Here we look at 16 crystals of space group Imm2. Their mean nearest-neighbour distance and density were calculated in MACE with MACE-MPA-0, and the table below shows the results. The mean atomic mass is included for comparison. It follows from the formula rather than from any calculation.

| crystal | mean atomic mass (u) | mean nearest-neighbour distance (Å) | density (g/cm³) |
|---|---|---|---|
| Al5P3N2 | 25.58 | 2.0932 | 2.68 |
| Si3C2 | 21.66 | 1.8706 | 2.96 |
| MgZrAl2O6 | 26.55 | 1.9234 | 4.48 |
| MgZn2O3 | 33.84 | 1.9915 | 4.56 |
| MgZn2Te3 | 89.64 | 2.7064 | 4.74 |
| Mn2HgSe2S | 83.41 | 2.5259 | 5.26 |
| In5P3N2 | 69.50 | 2.3345 | 5.31 |
| LiLaRu2O6 | 44.40 | 2.0551 | 6.32 |
| RbInPdO3 | 59.12 | 2.1330 | 6.58 |
| ZrHfTi2Pb4O12 | 69.31 | 2.0378 | 7.93 |
| ZrNb2Ru2N5 | 54.92 | 2.1162 | 8.38 |
| Ni8SiGe3 | 59.63 | 2.3651 | 8.49 |
| HfTiWO6 | 56.24 | 2.1311 | 9.01 |
| TaWMo2Si4Ge4 | 79.96 | 2.6345 | 9.10 |
| ZrHf2Ti2N5 | 61.40 | 2.2053 | 9.21 |
| NiPt | 126.89 | 2.6097 | 15.62 |

Crystals with a higher mean atomic mass tend to have a larger mean nearest-neighbour distance as well. Not every pair follows the trend. Compare ZrHfTi2Pb4O12 and HfTiWO6: the mean atomic mass is 69.31 u for ZrHfTi2Pb4O12 and 56.24 u for HfTiWO6, while the mean nearest-neighbour distance is 2.0378 Å and 2.1311 Å, so here the mean nearest-neighbour distance is smaller for the crystal whose mean atomic mass is higher. As for the mean nearest-neighbour distance, the two ends of the range are marked by MgZn2Te3 with 2.7064 Å and by Si3C2 with 1.8706 Å.